Computed band gap, electron affinity and ionisation energy of selected films that contain titanium

Here we collect calculated band gap, electron affinity and ionisation energy for 8 films that contain titanium. The calculations used HSE06 and were run in VASP. We took the structures as relaxed with r2SCAN and did not relax them again.

| crystal | crystal structure | film | band gap (eV) | electron affinity (eV) | ionisation energy (eV) |
|---|---|---|---|---|---|
| HfTiS4(010) | Cmmm | 12.6 Å | 0.6 | 5.98 | 6.537 |
| TiSnS4(110) | Imma | 10.0 Å | 1.7 | 5.10 | 6.830 |
| TiO2(10-11) | P3_121 | 3.9 Å | 4.3 | 4.25 | 8.524 |
| TiRhAs(110) | half-Heusler | 10.3 Å | 0.5 | 3.79 | 4.340 |
| TiSiC2(11-20) | P3m1 | 4.9 Å | 1.2 | 3.37 | 4.559 |
| SrCaTi2O6(100) | I-42m | 10.8 Å | 4.0 | 3.20 | 7.233 |
| ZrTiO4(001) | C2/m | 21.7 Å | 4.1 | 3.13 | 7.256 |
| Sr2ZrTiO6(100) | I4/m | 8.4 Å | 4.5 | 2.52 | 7.008 |

The band gap ranges from 0.5 eV for TiRhAs(110) to 4.5 eV for Sr2ZrTiO6(100). The band gap and the ionisation energy tend to go together in this table: a larger band gap usually comes with a higher ionisation energy. The trend does not hold for Sr2ZrTiO6(100) and ZrTiO4(001). The band gap is 4.5 eV for Sr2ZrTiO6(100) and 4.1 eV for ZrTiO4(001), while the ionisation energy is 7.008 eV and 7.256 eV respectively, so the ionisation energy of Sr2ZrTiO6(100) is lower. Of the crystals in the table, 4 contain oxygen. Their mean band gap is 4.2 eV, while the others average 1.0 eV.